Table of volume per atom and density for crystals of space group P6_3/mmc

The data set covers 8 crystals of space group P6_3/mmc. For each of them the volume per atom and density were calculated in VASP with PBE, and the results are listed in the table.

```
crystal   volume per atom (Å³)  density (g/cm³)
CaIn2As2                  27.6             5.05
Sc3W                      20.7             6.39
SiF                       13.6             2.88
BBi                       21.2             8.59
TiW2                      16.6            13.82
Ca3As                     28.9             2.80
As3O2                     15.9             5.35
GaW                       20.8            10.11
```

There is no evident connection between the volume per atom and the density of the crystals listed here. Because density equals the mean atomic mass divided by the volume per atom, it can be computed directly from these two values. Taking the mass in u and the volume in Å³, the quotient times 1.6605 is the density in g/cm³. The volume per atom ranges from 13.6 Å³ for SiF up to 28.9 Å³ for Ca3As. The densities here are likely to be slightly too low, since PBE usually gives volumes a little larger than measured ones.